Listed below are 9 crystals that contain fluorine with their elastic constant C13 and Debye temperature, as obtained from CHGNet 0.3.0 calculations in the chgnet package.

```
crystal                C13 (GPa)  elastic Debye temperature (K)
K2SnF6 (P-3m1)             12.30                            170
Ba2Fe2Se2OF2 (I4/mmm)      38.28                            217
Tl2SnF6 (P-3m1)            14.05                            137
MnIn2F4 (I4/mmm)           39.73                            176
CuSnPF (P4/mmm)            50.95                            212
Cs2SnF6 (P-3m1)            14.31                            156
Rb2SnF6 (P-3m1)            12.00                            181
ZnSnPF (P4/mmm)            40.93                            248
NiF2 (rutile)              58.12                            322
```

The highest Debye temperature in the table is found for NiF2 (322 K), the lowest for Tl2SnF6 (137 K). The Debye temperature and the elastic constant C13 largely increase together: the higher the elastic constant C13, the higher the Debye temperature in most cases. One deviation is found for Cs2SnF6 and Rb2SnF6. The elastic constant C13 is 14.31 GPa for Cs2SnF6 and 12.00 GPa for Rb2SnF6, while the Debye temperature is 156 K and 181 K, so the Debye temperature of Cs2SnF6 is lower despite its higher elastic constant C13. When the table is divided into the 6 crystals that contain tin and the rest, mean values of the Debye temperature of 184 K and 238 K are found.